We calculate the volume per atom and density of states near the Fermi level of 10 crystals that contain tantalum with PBEsol, running Quantum ESPRESSO 7.5, and collect the results in this table.

| crystal | structure | volume per atom (Å³) | DOS within 0.2 eV of the Fermi level (states/eV per atom) |
|---|---|---|---|
| Ta2Nb3As5 | R-3m | 17.72 | 0.8 |
| Ta3Al | P6_3/mmc | 17.16 | 1.3 |
| Ta3Ga2 | P4/mbm | 16.16 | 0.3 |
| TaNbIr2 | P4/mmm | 15.57 | 0.8 |
| TaWMoP3 | P3m1 | 14.58 | 0.4 |
| TiTaPb2O6 | P4/mmm | 12.69 | 0.3 |
| Ti2Ta4N3 | C2/m | 12.67 | 0.3 |
| Hf3Ta2N5 | C2/m | 10.99 | 0.3 |
| Ta3W2C5 | C2/m | 10.66 | 0.4 |
| Ta4VN5 | P-6m2 | 10.22 | 0.1 |

A higher density of states near the Fermi level generally goes with a larger volume per atom in this table. Ta3W2C5 and Ta3Ga2 run against this tendency: Ta3W2C5 has the higher density of states near the Fermi level (0.4 states/eV per atom against 0.3 states/eV per atom), yet its volume per atom is smaller (10.66 Å³ against 16.16 Å³). At 17.72 Å³, the volume per atom of Ta2Nb3As5 is the largest in the table. Ta4VN5 sits at the other end with 10.22 Å³.